Calculated Drude plasma energy, product of resistivity and mean free path, density of states near the Fermi level and lattice parameter a of crystals of space group F-43m

This brief records the Drude plasma energy, product of resistivity and mean free path, density of states near the Fermi level and lattice parameter a calculated for 8 crystals of space group F-43m. All values came from PBE calculations run in GPAW.

| crystal | Drude plasma energy (eV) | resistivity × mean free path (×10⁻¹⁶ Ω m²) | DOS within 0.2 eV of the Fermi level (states/eV per atom) | a (Å) |
|---|---|---|---|---|
| GaAg2Pt | 7.64 | 8.789 | 0.341 | 6.412 |
| TaAlWMo | 5.29 | 6.992 | 1.091 | 6.381 |
| Li2AuGe | 6.56 | 11.327 | 0.264 | 6.254 |
| Zn2GaPt | 6.80 | 10.193 | 0.299 | 6.223 |
| Li2GaPt | 7.21 | 8.847 | 0.347 | 6.085 |
| Li2GaRh | 6.33 | 9.849 | 0.342 | 6.015 |
| Li2CuGe | 6.74 | 10.240 | 0.266 | 5.993 |
| AlNiCu2 | 7.68 | 6.868 | 0.413 | 5.794 |

Crystals with a larger product of resistivity and mean free path mostly had a lower density of states near the Fermi level. TaAlWMo and AlNiCu2 went against this tendency. TaAlWMo had the larger product of resistivity and mean free path (6.992 ×10⁻¹⁶ Ω m² against 6.868 ×10⁻¹⁶ Ω m²), yet its density of states near the Fermi level (1.091 states/eV per atom) was higher than that of AlNiCu2 (0.413 states/eV per atom).